Crystals that contain carbon: Young's modulus, elastic constant C11 and maximum zone-centre phonon frequency without LO shift

This table gives calculated values of the Young's modulus, elastic constant C11 and maximum zone-centre phonon frequency without LO shift for 7 crystals that contain carbon. The calculations used PET-OMat-S as implemented in UPET.

```
crystal	structure	Young's modulus (GPa)	C11 (GPa)	max. phonon at Γ, no LO shift (cm⁻¹)
TiVCN	P3m1	412.23	509	727.24
HfNbC2	P4/mmm	434.16	489	599.38
TiMo3C4	P3m1	152.68	333	672.03
Ni6Cu2C	Fm-3m	193.48	268	656.25
ZrTaSiC	R3m	97.21	251	619.07
Si5C	I-4m2	166.92	195	593.35
Lu2MgC2	P-3m1	122.08	182	446.22
```

On the whole, the elastic constant C11 and the Young's modulus rise together: where the elastic constant C11 is higher, the Young's modulus is mostly higher too. One counterexample is TiVCN, whose elastic constant C11 of 509 GPa is higher than that of HfNbC2 (489 GPa), although its Young's modulus, 412.23 GPa, is lower than the 434.16 GPa of HfNbC2. Among these crystals, the Young's modulus is highest for HfNbC2 and lowest for ZrTaSiC, at 434.16 GPa and 97.21 GPa respectively.